**Computed band gap and effective electron mass for a set of crystals that contain oxygen**

The following table reports calculated band gap and effective electron mass for 6 crystals that contain oxygen. The calculations were made with HSE06+D3(BJ), and VASP 6.6.1 was used throughout. Before these calculations, the structures were relaxed with a different method, r2SCAN+D3(BJ). The mean atomic mass is not a result of the calculations. It follows directly from the chemical formula.

| crystal | structure | mean atomic mass (u) | band gap (eV) | electron mass (mₑ) |
|---|---|---|---|---|
| H16C11O2 | P-1 | 6.22 | 4.06 | 1.00 |
| BaP2H4O4 | Ccce | 24.30 | 6.54 | 0.71 |
| HgH3CSO3 | C2/c | 32.85 | 4.33 | 0.63 |
| RuO4 | C2/c | 33.01 | 3.50 | 2.20 |
| SnO | Pmn2_1 | 67.35 | 2.06 | 0.34 |
| Cu2Bi2SeSO2 | P4mm | 86.01 | 1.33 | 0.32 |

The largest band gap in the table belongs to BaP2H4O4 (6.54 eV). The smallest is that of Cu2Bi2SeSO2 (1.33 eV). A tendency is apparent: the mean atomic mass is mostly lower in those crystals where the band gap is larger. Compare BaP2H4O4 and H16C11O2: the band gap is larger for BaP2H4O4 (6.54 eV against 4.06 eV), whereas the mean atomic mass of BaP2H4O4 is higher (24.30 u against 6.22 u). This does not follow the tendency.